**Point defects in crystals that contain silicon compared by defect formation energy, density of states near the Fermi level and outward shift of the neighbours**

Using VASP at the PBE level, we computed the defect formation energy, density of states near the Fermi level and outward shift of the neighbours of 9 point defects in crystals that contain silicon. The table collects these results.

```
crystal	crystal structure	defect	defect formation energy (eV)	DOS within 0.4 eV of the Fermi level (states/eV per atom)	mean outward shift of neighbours (Å)
AlMo6Si	Pm-3	Mo-on-Al antisite, cell of 32 atoms	2.109	0.6	0.0
SiGe4C5	Cm	C vacancy (site 2 of 5), cell of 29 atoms	1.332	0.1	-0.2
Ti3TaSi4	Pmmm	Si-on-Ti antisite (site 2 of 3), cell of 32 atoms	1.358	0.6	0.0
Li2CdSiGe2	R3m	Si vacancy, cell of 23 atoms	0.267	0.2	-0.5
CoNi3Si8	Pm-3m	Si-on-Ni antisite, cell of 24 atoms	3.095	0.3	0.1
Ti3IrSi4	Pmc2_1	Si vacancy (site 1 of 4), cell of 31 atoms	1.166	0.6	0.0
TaW2Si6	Fmmm	Si-on-W antisite, cell of 27 atoms	3.717	0.3	0.0
CoNi2Si6	P-3m1	Ni vacancy, cell of 35 atoms	2.446	0.3	-0.1
Pt2Si	I4/mmm	Pt-on-Si antisite, cell of 24 atoms	4.579	0.4	0.1
```

In most cases, the crystal with the higher defect formation energy also has the larger outward shift of the neighbours. The Ni vacancy in CoNi2Si6 and the Si vacancy in Ti3IrSi4 go against this. The defect formation energy is higher for the Ni vacancy in CoNi2Si6 (2.446 eV) than for the Si vacancy in Ti3IrSi4 (1.166 eV), whereas the outward shift of the neighbours of the Ni vacancy in CoNi2Si6, −0.1 Å, is smaller than that of the Si vacancy in Ti3IrSi4, 0.0 Å. The defect formation energy ranges from 0.267 eV for the Si vacancy in Li2CdSiGe2 to 4.579 eV for the Pt-on-Si antisite in Pt2Si. All defects here are neutral. Their energies refer to atoms exchanged with the pure elements.